The table below covers 16 crystals of space group R3m that contain sulfur. The band gap and formation energy in it were calculated with PBE, using CP2K 2026.2. Keep in mind that the mean atomic mass comes from the formula, not from the calculations.

| crystal | band gap (eV) | mean atomic mass (u) | formation energy (eV/atom) |
|---|---|---|---|
| Pt3Pb2TeS | 0.0 | 165.6 | -0.267 |
| HgSnTeS | 0.0 | 119.7 | -0.148 |
| CdHgTeS | 0.0 | 118.2 | -0.343 |
| Sn3Pb4Se2S5 | 0.0 | 107.4 | -0.482 |
| ScAuTeS | 0.0 | 100.4 | -0.814 |
| Zn5Te4S | 0.4 | 86.9 | -0.486 |
| Hf4SeS7 | 0.6 | 84.8 | -1.606 |
| KYTeS | 1.3 | 71.9 | -1.667 |
| BaSrSO | 2.4 | 68.3 | -2.284 |
| AgGaS2 | 0.5 | 60.4 | -0.372 |
| BaTiS3 | 0.4 | 56.3 | -1.635 |
| SrNb3S6 | 0.0 | 55.9 | -0.978 |
| CoPdSO | 0.0 | 53.4 | -0.504 |
| KCrSeS | 1.1 | 50.5 | -0.946 |
| NaCrSeS | 1.0 | 46.5 | -0.942 |
| LiCrSeS | 1.0 | 42.5 | -0.975 |

The formation energy spans from -2.284 eV/atom for BaSrSO up to -0.148 eV/atom for HgSnTeS. A crystal with a larger band gap here usually has a lower formation energy, though it isn't a strict rule. Not every crystal fits, though. AgGaS2 has a band gap of 0.5 eV against 0.0 eV for SrNb3S6, but its formation energy, at -0.372 eV/atom, is higher than the -0.978 eV/atom of SrNb3S6. Take LiCrSeS -0.975 eV/atom, NaCrSeS -0.942 eV/atom, KCrSeS -0.946 eV/atom. Only one element changes, down the group, and the formation energy shows no steady rise or fall.